Computed formation energy and Poisson's ratio across crystals of space group Cm

The following table gathers 11 crystals of space group Cm, together with their formation energy and Poisson's ratio as calculated at the PET-OMat-S level in UPET.

```
crystal      formation energy (eV/atom)  Poisson's ratio
GePb3C2                          1.1339             0.28
TaSi4C5                         -0.1061             0.26
CdNiTe2                         -0.1467             0.42
In4SbAs2P                       -0.1804             0.28
Al5GaSb2As4                     -0.3389             0.25
TaBiSe4                         -0.4150             0.30
AlGaInP3                        -0.4198             0.26
Zn2Cd6Se5S3                     -0.6451             0.34
Al2PN                           -0.8435             0.27
Ta3Nb3AsP5                      -0.8877             0.26
ScAl2GaInN5                     -0.9519             0.29
```

If you compare the formation energy with the Poisson's ratio, you will not find a consistent pattern in this table. As for the formation energy, the two ends of the range are marked by GePb3C2 with 1.1339 eV/atom and by ScAl2GaInN5 with -0.9519 eV/atom.